# Table of minimum direct gaps for crystals that contain selenium

The table lists the minimum direct gaps of 16 crystals that contain selenium, calculated with LDA in ABINIT. Before these calculations, the structures were relaxed with PBE+D3(BJ). The mean atomic mass column is obtained from the formula, not from the calculations.

| crystal | mean atomic mass (u) | minimum direct gap (eV) |
|---|---|---|
| WSeS (P-3m1) | 98.3 | 1.7 |
| GaSe (R3m) | 74.3 | 0.5 |
| WSe2 (R3m) | 113.9 | 1.7 |
| WSeS (P6_3mc) | 98.3 | 1.7 |
| GaInSe2 (Pm) | 85.6 | 0.2 |
| Sn5SeS9 (P3m1) | 64.1 | 1.0 |
| MoSeS (P6_3mc) | 69.0 | 1.6 |
| Mo2SeS3 (P3m1) | 61.2 | 1.3 |
| SnSe2 (CdI2 type) | 92.2 | 0.6 |
| WSeS (P-6m2) | 98.3 | 1.0 |
| MoSeS (P-6m2) | 69.0 | 0.9 |
| Cu2WSe2S2 (Fmm2) | 76.1 | 1.3 |
| SnSeS (P6_3mc) | 76.6 | 0.7 |
| BiSbTeSe2 (R3m) | 123.3 | 0.3 |
| HgSe (P3_221) | 139.8 | 0.6 |
| SiSeS (P3m1) | 46.4 | 1.3 |

For the 5 crystals that contain tungsten, the mean minimum direct gap is 1.5 eV. The remaining crystals give 0.8 eV. No clear link between the mean atomic mass and the minimum direct gap can be seen here.